## Effective electron mass and minimum direct gap of crystals that contain antimony

Let's start with the table. It has 8 crystals that contain antimony, and the effective electron mass and minimum direct gap for each come from calculations with SCAN in VASP.

```
crystal            electron mass (mₑ)  minimum direct gap (eV)
Ca2SbI (P3m1)                    0.69                    2.244
CsLi2Sb (Heusler)                0.38                    1.529
LuSbO4 (P2_12_12)                0.37                    2.256
CsMnSb (P4/nmm)                  0.28                    0.929
KMnSb (P4/nmm)                   0.26                    1.072
YbMg2BiSb (P3m1)                 0.25                    1.154
MgSb2O6 (P-42_1m)                0.24                    0.674
RbMnSb (P4/nmm)                  0.21                    0.991
```

For effective electron mass, the two ends are Ca2SbI at 0.69 mₑ and RbMnSb at 0.21 mₑ. If you sort by effective electron mass, you'll see that the minimum direct gap mostly goes up along with it, so a larger effective electron mass tends to come with a larger minimum direct gap. Not every crystal fits, though. CsMnSb has an effective electron mass of 0.28 mₑ against 0.25 mₑ for YbMg2BiSb, but its minimum direct gap, at 0.929 eV, is smaller than the 1.154 eV of YbMg2BiSb.